This table collects the calculated minimum optical phonon frequency, elastic constant C13, volume per atom and elastic constant C33 of 6 crystals of space group R-3m. The unnamed code serves for all calculations, which use HSE06.

```
crystal	min. optical phonon at Γ (cm⁻¹)	C13 (GPa)	volume per atom (Å³)	C33 (GPa)
KInSe2	88	21.56	27.4	66.68
HfZn3Ga3	54	31.43	18.2	151.27
LuSiO	96	61.17	16.4	194.12
Hf2AlN	102	103.60	15.7	261.76
Nb2AlN	123	126.97	14.0	376.45
Sc4GaN5	101	95.48	10.9	465.03
```

Sorting the crystals by volume per atom gives exactly the reverse of the order by elastic constant C33.